Below are 8 crystals that contain tungsten. Their band gaps come from calculations with PBE0@PBE in GPAW. The crystal structures were relaxed with PBEsol before these calculations. Unlike the other columns, the mean atomic mass is not calculated. It is taken from the formula. We cannot tell from these calculations whether every crystal here can be made. Some are only on paper.

```
crystal           mean atomic mass (u)  band gap (eV)
BeWO4 (F-43m)                       43            7.2
MgWO4 (I4_1/amd)                    45            6.9
Li2ZrWO6 (R3)                       38            5.8
Ba2ZnWO6 (Fm-3m)                    62            5.5
Sr2CdWO6 (Fm-3m)                    57            5.5
WPbO4 (I4_1/a)                      76            5.1
WSnO5 (I4mm)                        55            4.7
WMoPb2O8 (I-4)                      69            4.7
```

There is a trend in the table. Crystals with a higher mean atomic mass tend to have a smaller band gap. The trend does not hold for Ba2ZnWO6 and WSnO5. Ba2ZnWO6 has a mean atomic mass of 62 u and WSnO5 one of 55 u. Still, the band gap of Ba2ZnWO6 is larger: 5.5 eV against 4.7 eV.